**Maximum atomic spin moment and degree of spin polarisation near the Fermi level of crystals of three elements**

For 11 crystals of three elements I have computed the maximum atomic spin moment and degree of spin polarisation near the Fermi level with PBE, using FLEUR. The results are collected in the table below. Before these calculations, I relaxed the structures with a different method, PBEsol. Unlike the other columns, the mean atomic mass requires no calculation of the kind described here, since it is fixed by the formula.

<table>
<tr><th>crystal</th><th>structure</th><th>max. spin moment of an atom (μB)</th><th>mean atomic mass (u)</th><th>degree of spin polarisation (%)</th></tr>
<tr><td>ZnCo2Ge</td><td>Heusler</td><td>0.077</td><td>64.0</td><td>18</td></tr>
<tr><td>CoRhIr2</td><td>C2/m</td><td>1.563</td><td>136.6</td><td>9</td></tr>
<tr><td>Cd2Co3O5</td><td>I-4m2</td><td>2.396</td><td>48.2</td><td>45</td></tr>
<tr><td>LaFeO3</td><td>R-3c</td><td>2.507</td><td>48.6</td><td>63</td></tr>
<tr><td>Fe3Co3Pd</td><td>R3</td><td>2.649</td><td>64.4</td><td>59</td></tr>
<tr><td>KCoF3</td><td>cubic perovskite</td><td>2.656</td><td>31.0</td><td>100</td></tr>
<tr><td>Mn4Zn5Ni</td><td>Cmmm</td><td>2.744</td><td>60.5</td><td>57</td></tr>
<tr><td>Fe2SeO</td><td>R-3m</td><td>2.935</td><td>51.7</td><td>38</td></tr>
<tr><td>MnNi2Ge</td><td>Heusler</td><td>3.263</td><td>61.2</td><td>26</td></tr>
<tr><td>MnCdTe2</td><td>P-3m1</td><td>4.121</td><td>105.6</td><td>5</td></tr>
<tr><td>DyScTe2</td><td>R-3m</td><td>4.493</td><td>115.7</td><td>88</td></tr>
</table>

The maximum atomic spin moment ranges from 0.077 μB for ZnCo2Ge to 4.493 μB for DyScTe2. I can see no clear relation between maximum atomic spin moment and mean atomic mass in this table. Among the crystals that contain cobalt, of which there are 5, the maximum atomic spin moment averages 1.868 μB, while among the rest it averages 3.344 μB.